### Values of band gaps in crystals with the rock-salt structure

For 6 crystals with the rock-salt structure, we calculated the band gaps with LDA+SOC, using FLEUR MaX-R8.1. The results are collected in the table below. The crystal structures had been relaxed with r2SCAN before these calculations. The mean atomic mass needs no calculation beyond the formula of each crystal.

\begin{tabular}{lrr}
\hline
crystal & band gap (eV) & mean atomic mass (u) \\
\hline
BaTe & 1.26 & 132 \\
BaSe & 1.72 & 108 \\
BaS & 1.98 & 85 \\
CsF & 5.05 & 76 \\
RbF & 5.32 & 52 \\
KF & 5.85 & 29 \\
\hline
\end{tabular}

The crystal ranked first by mean atomic mass is ranked last by band gap, and so on through the whole table.